Each row gives the calculated mean nearest-neighbour distance and surface energy of one of 11 films with (010) faces (PET-OMAD-S, UPET).

| crystal | crystal structure | film | mean nearest-neighbour distance (Å) | surface energy (J/m²) |
|---|---|---|---|---|
| Al3GaSbAs3(010) | Cm | 6.1 Å | 2.4693 | 0.7 |
| MgSiN2(010) | Pna2_1 | 9.7 Å | 1.7936 | 2.1 |
| TaNO(010) | P2_1/c | 5.1 Å | 1.9285 | 3.1 |
| Ta5WC6(010) | Cmmm | 20.1 Å | 2.1642 | 1.5 |
| NbSb2(010) | C2/m | 3.6 Å | 2.6753 | 1.3 |
| PtSi(010) | Pnma | 7.2 Å | 2.3752 | 1.7 |
| BeCd4Te3Se2(010) | Cm | 6.5 Å | 2.5152 | 0.3 |
| PtIrSiGe(010) | Pmc2_1 | 12.2 Å | 2.4022 | 2.1 |
| SnPb2S3(010) | Immm | 8.8 Å | 2.8306 | 0.3 |
| CsI3(010) | Pnma | 10.2 Å | 3.1252 | 0.0 |
| Hf2CN(010) | Pmmn | 6.9 Å | 2.2211 | 1.8 |

Where the mean nearest-neighbour distance is larger, the surface energy tends to be lower. The trend fails for PtIrSiGe(010) against Ta5WC6(010). With the larger mean nearest-neighbour distance (2.4022 Å against 2.1642 Å), PtIrSiGe(010) has the higher surface energy (2.1 J/m² against 1.5 J/m²). The surface energy is highest for TaNO(010), at 3.1 J/m², and lowest for CsI3(010), at 0.0 J/m².